### Films that contain titanium: work function and density of states near the Fermi level

Using BEEF-vdW as implemented in VASP, the work function and density of states near the Fermi level were calculated for 11 films that contain titanium. The results are shown below. A relaxation with r2SCAN preceded these calculations and provided the crystal structures.

| crystal | crystal structure | film | work function (eV) | DOS within 0.2 eV of the Fermi level (states/eV per atom) |
|---|---|---|---|---|
| TiTa4Mo5(110) | P4/mmm | 9.0 Å | 4.779 | 0.95 |
| TiNb2Mo3(110) | P4/mmm | 9.0 Å | 4.631 | 1.08 |
| TiTa2Si2(100) | P4/mbm | 13.2 Å | 4.493 | 0.62 |
| Ti2CoNi2Si4(11-20) | P3m1 | 3.8 Å | 4.462 | 0.77 |
| Ti3Sn(10-10) | P6_3/mmc | 15.2 Å | 4.410 | 1.35 |
| TiMoC2(10-10) | R-3m | 5.3 Å | 4.392 | 0.57 |
| Ti3In3Ir2(10-10) | P-62m | 12.6 Å | 4.299 | 0.61 |
| Ti5AlSb2(101) | I4/mcm | 4.6 Å | 4.148 | 1.50 |
| TiTaCN(11-20) | R3m | 6.1 Å | 4.048 | 0.47 |
| Ti2N(110) | rutile | 10.4 Å | 3.713 | 0.82 |
| Ti6NO(10-11) | P-31c | 8.0 Å | 3.412 | 1.04 |

If we sort the crystals by work function, the density of states near the Fermi level goes up and down without a clear pattern.